### Crystals of space group R-3m: calculated volume per atom and density of states near the Fermi level

The table lists the volume per atom and density of states near the Fermi level of 9 crystals of space group R-3m, as calculated with PBE in SIESTA.

```
crystal     volume per atom (Å³)  DOS within 0.2 eV of the Fermi level (states/eV per atom)
Ni3Sn2S2                    16.6                                                       0.57
Ba2N                        33.8                                                       0.57
ZrCuH6                       6.6                                                       0.16
AlInP2                      19.0                                                       0.51
TiGe                        16.6                                                       0.94
CaLa2HfZn4                  23.5                                                       0.97
LiCu                        12.6                                                       0.33
ZrZnH6                       7.0                                                       0.06
Li6ScPb                     19.8                                                       0.79
```

In most cases, the crystals with a higher density of states near the Fermi level are also those with a larger volume per atom. One exception concerns TiGe and Ba2N. The density of states near the Fermi level is higher for TiGe (0.94 states/eV per atom) than for Ba2N (0.57 states/eV per atom), while the volume per atom of TiGe, at 16.6 Å³, is smaller than that of Ba2N, at 33.8 Å³. The density of states near the Fermi level is highest for CaLa2HfZn4, at 0.97 states/eV per atom, and lowest for ZrZnH6, at 0.06 states/eV per atom.